The formation energies of crystals of space group P2/m

For 10 crystals of space group P2/m, we calculated the formation energies with PBE, using GPAW, and gathered the results in the table. Mean atomic masses need no calculations of this kind, since the formula fixes them.

\begin{tabular}{lrr}
\hline
crystal & mean atomic mass (u) & formation energy (eV/atom) \\
\hline
AlAgPt2Mo12 & 104.78 & -0.011 \\
HfNb5 & 107.17 & 0.033 \\
WMo7 & 106.94 & -0.002 \\
ZrNb5 & 92.63 & 0.039 \\
TiNb5 & 85.40 & 0.002 \\
RuMo7 & 96.59 & 0.061 \\
MgZnPb6Se8 & 122.79 & -0.590 \\
FeCoNi & 57.82 & -0.032 \\
TiAl4Mo & 41.96 & -0.304 \\
RuOsAs4 & 98.50 & -0.292 \\
\hline
\end{tabular}

There is no clear trend linking formation energy and mean atomic mass among these crystals. On average, the formation energy is 0.025 eV/atom for the 3 crystals that contain niobium and -0.167 eV/atom for the others. Swap one element for the next one down its group and the formation energy changes, but not always in the same direction: TiNb5 0.002 eV/atom, ZrNb5 0.039 eV/atom, HfNb5 0.033 eV/atom.